Calculated elastic constant C13, elastic constant C44 and linear thermal expansion coefficient at 300 K across crystals of space group P4/nmm

This table covers 8 crystals of space group P4/nmm. Its columns show the elastic constant C13, elastic constant C44 and linear thermal expansion coefficient at 300 K. Each value is the result of a calculation with PET-OMAD-S, done in UPET.

| crystal | C13 (GPa) | C44 (GPa) | linear thermal expansion at 300 K (×10⁻⁶/K) |
|---|---|---|---|
| KCdBi | 11.6 | 9.5 | 31 |
| RbLiSe | 14.6 | 11.8 | 29 |
| LiBeP | 17.5 | 43.0 | 21 |
| SrAgTeF | 40.4 | 23.4 | 20 |
| ZrSiSe | 71.7 | 77.6 | 10 |
| ZrSiS | 73.9 | 78.5 | 8 |
| ZrSiO | 76.6 | 95.6 | 11 |
| TaWN | 190.3 | 151.9 | 5 |

At the top for linear thermal expansion coefficient at 300 K stands KCdBi, with 31 ×10⁻⁶/K. At the bottom stands TaWN, with 5 ×10⁻⁶/K. As a rule, the elastic constant C13 goes down as the linear thermal expansion coefficient at 300 K goes up. It is a tendency, not a law. ZrSiO and ZrSiSe go against the trend. The linear thermal expansion coefficient at 300 K is 11 ×10⁻⁶/K for ZrSiO and 10 ×10⁻⁶/K for ZrSiSe. But the elastic constant C13 is 76.6 GPa for ZrSiO and 71.7 GPa for ZrSiSe, so it is higher for ZrSiO. Split the table in two. The 3 crystals that contain zirconium average 10 ×10⁻⁶/K in linear thermal expansion coefficient at 300 K, the rest 21 ×10⁻⁶/K. The linear thermal expansion coefficient at 300 K moves up and down in the series ZrSiO 11 ×10⁻⁶/K, ZrSiS 8 ×10⁻⁶/K, ZrSiSe 10 ×10⁻⁶/K, even though each step only replaces one element with the next one down the same group.